### Values of minimum direct gaps for crystals of space group Pm

Values of minimum direct gaps are given for 10 crystals of space group Pm. They were obtained from LDA calculations run in GPAW 26.7.0. Structures: relaxed with r2SCAN prior to these calculations. The mean atomic mass is fixed by the formula and does not depend on the calculations.

```
crystal      minimum direct gap (eV)  mean atomic mass (u)
Al3InN4                         2.15                 31.47
ScAlGa2N4                       2.85                 33.43
Al3Ga2InN6                      1.93                 34.94
Al3Ga2InP6                      1.44                 43.42
YSc4In3N8                       0.93                 45.33
Al8SbAs7                        1.12                 53.88
Hf3Ge3N8                        1.40                 61.82
Al3Ga2InAs6                     0.69                 65.40
Al3Ga2InSb6                     0.30                 88.81
Cd2Pb6Se5S3                     0.43                122.44
```

The table shows a broad inverse relation between minimum direct gap and mean atomic mass: a larger minimum direct gap usually accompanies a lower mean atomic mass. The trend does not hold for Hf3Ge3N8 relative to YSc4In3N8: minimum direct gap 1.40 eV against 0.93 eV, mean atomic mass 61.82 u against 45.33 u. The crystal with the larger minimum direct gap thus has the higher mean atomic mass.

Within the table, the 5 crystals that contain nitrogen show a mean minimum direct gap of 1.85 eV, compared with 0.80 eV for those that do not. In the series Al3Ga2InN6 1.93 eV, Al3Ga2InP6 1.44 eV, Al3Ga2InAs6 0.69 eV, Al3Ga2InSb6 0.30 eV, only one element changes, descending its group, and the minimum direct gap falls at every step.